Using the unnamed code, the maximum atomic spin moment and gap between filled and empty levels of the 8 point defects in crystals that contain yttrium collected in this table were computed with r2SCAN+rVV10. The geometries used here come from an earlier relaxation with r2SCAN.

| crystal | crystal structure | defect | max. spin moment of an atom (μB) | gap between filled and empty levels (eV) |
|---|---|---|---|---|
| Y2TaNbO8 | C2 | N-doped, cell of 24 atoms | 0.582 | 1.23 |
| YAlGa4N6 | Cm | Ga vacancy (site 2 of 2), cell of 35 atoms | 0.574 | 0.81 |
| YN | P6_3/mmc | Si-doped, cell of 48 atoms | 0.307 | 0.62 |
| YScSiO5 | C2 | Y interstitial, cell of 33 atoms | 0.377 | 0.31 |
| YSc3AlN5 | Cm | N interstitial, cell of 51 atoms | 0.143 | 0.21 |
| LaYNb2O8 | C2 | 25% Zr | 0.237 | 0.00 |
| YScTa2O8 | P2 | Zr-doped, cell of 48 atoms | 0.061 | 0.00 |
| Y2Si2O7 | P2_1/m | Ga-doped, cell of 44 atoms | 0.144 | 0.00 |

In most cases, a larger gap between filled and empty levels goes together with a larger maximum atomic spin moment. An exception is the N interstitial in YSc3AlN5: its gap between filled and empty levels (0.21 eV) is larger than that of LaYNb2O8 with 25% Zr (0.00 eV), yet its maximum atomic spin moment, 0.143 μB, is smaller than that of LaYNb2O8 with 25% Zr (0.237 μB). The smallest maximum atomic spin moment is found for Zr-doped YScTa2O8 (0.061 μB), the largest maximum atomic spin moment for N-doped Y2TaNbO8 (0.582 μB).